### Films that contain phosphorus: density of states near the Fermi level and work function

What follows is a table of 9 films that contain phosphorus. The density of states near the Fermi level and work function given for each were calculated in GPAW with WC. Before these calculations were made, the structures were relaxed with PBEsol, a different method.

| crystal | crystal structure | film | DOS within 0.2 eV of the Fermi level (states/eV per atom) | work function (eV) |
|---|---|---|---|---|
| W3SbP2(11-20) | – | 10 Å, Sb at the surface | 0.64 | 4.50 |
| CoP(100) | – | 8 Å, P at the surface | 0.65 | 4.90 |
| CeRh2P2(100) | P4/nmm | 8.2 Å | 1.14 | 3.99 |
| WP(110) | I4_1md | 5.7 Å | 0.79 | 4.71 |
| VP(10-10) | NiAs type | 8.0 Å | 0.91 | 4.81 |
| Co3BP2(100) | – | 8 Å, B at the surface | 0.63 | 4.93 |
| TaP(11-20) | WC type | 11.5 Å | 0.42 | 4.26 |
| Hf2AsP(11-20) | P6_3/mmc | 9.2 Å | 0.46 | 3.99 |
| MoP(11-20) | WC type | 9.6 Å | 0.90 | 4.61 |

For the crystals at hand, the density of states near the Fermi level does not follow the work function in any recognisable way. The highest density of states near the Fermi level in the table belongs to CeRh2P2(100) (1.14 states/eV per atom), the lowest to TaP(11-20) (0.42 states/eV per atom).